Formation energies: results for crystals that contain aluminium

For 6 crystals that contain aluminium, we calculated formation energies with PBE+D4 in the unnamed plane-wave code. The results are in the table. Unlike the other columns, the mean atomic mass follows directly from the formula.

| crystal | structure | formation energy (eV/atom) | mean atomic mass (u) |
|---|---|---|---|
| RuAl | CsCl type | -0.676 | 64.03 |
| FeAl | CsCl type | -0.355 | 41.41 |
| RhAl | CsCl type | -1.108 | 64.95 |
| AlH3 | R-3c | -0.019 | 7.50 |
| NiAl | CsCl type | -0.689 | 42.84 |
| IrAl | CsCl type | -0.963 | 109.60 |

Of all crystals here, AlH3 has the highest formation energy (-0.019 eV/atom) and RhAl the lowest formation energy (-1.108 eV/atom). Crystals with a higher mean atomic mass mostly have a lower formation energy. RuAl and NiAl break the trend. With 64.03 u, the mean atomic mass of RuAl is higher than the 42.84 u of NiAl. The formation energy of RuAl is higher, though: -0.676 eV/atom against -0.689 eV/atom.